This table holds the minimum direct gaps that I calculated for 6 crystals of space group Pn-3m. The calculations were done with r2SCAN+rVV10 in VASP. The crystal structures were relaxed beforehand with r2SCAN. I did not calculate the mean atomic mass. It is taken from the formula of each crystal.

```
crystal,mean atomic mass (u),minimum direct gap (eV)
Ag2O,77.2,0.217
Cu2O,47.7,0.759
Mg3Sb2,63.3,0.800
Rb3LiO2,49.2,1.362
K3LiO2,26.0,1.960
Na3LiO2,18.0,3.078
```

I find the largest minimum direct gap for Na3LiO2 (3.078 eV) and the smallest for Ag2O (0.217 eV). In most cases a larger minimum direct gap goes along with a lower mean atomic mass. Mg3Sb2 and Cu2O are an exception. Mg3Sb2 has the larger minimum direct gap (0.800 eV against 0.759 eV). Yet its mean atomic mass is higher, at 63.3 u against 47.7 u. Down the group, the minimum direct gap drops from one member to the next: Na3LiO2 3.078 eV, K3LiO2 1.960 eV, Rb3LiO2 1.362 eV.